Calculated volume per atom and density of crystals of three elements

For 11 crystals of three elements, the volume per atom and density were calculated with PBE, using VASP, and the results are collected in the following table.

\begin{tabular}{lrr}
\hline
crystal & volume per atom (Å³) & density (g/cm³) \\
\hline
ZrHf2C3 (P-6m2) & 15.6 & 8.6 \\
InReS4 (P-6m2) & 22.3 & 5.3 \\
Al3BN2 (P3m1) & 11.8 & 2.8 \\
BaLi2S2 (P2\_1/m) & 23.1 & 3.1 \\
AlGa2P3 (P2\_1) & 20.9 & 3.4 \\
InReS4 (F-43m) & 17.3 & 6.9 \\
Li3Ga2Sb3 (Pm-3m) & 22.8 & 4.8 \\
LiSi2C2 (Cm) & 15.1 & 1.9 \\
Hf2TaN2 (P4/mmm) & 14.5 & 13.0 \\
W3SiGe (P4/mmm) & 17.0 & 12.7 \\
AlMo3H (Pm-3m) & 19.1 & 5.5 \\
\hline
\end{tabular}

Of the crystals listed, BaLi2S2 has the largest volume per atom (23.1 Å³), while Al3BN2 has the smallest volume per atom (11.8 Å³). When the density is compared with the volume per atom, no consistent pattern is found for these crystals. The relation used is that density is the mean atomic mass divided by the volume per atom, with the mass in u, the volume in Å³, and a factor of 1.6605 to obtain g/cm³. For the 3 crystals that contain sulfur, the volume per atom averages 20.9 Å³. The remaining crystals average 17.1 Å³. It is known that PBE tends to give slightly larger volumes than measured. The densities are correspondingly slightly too low.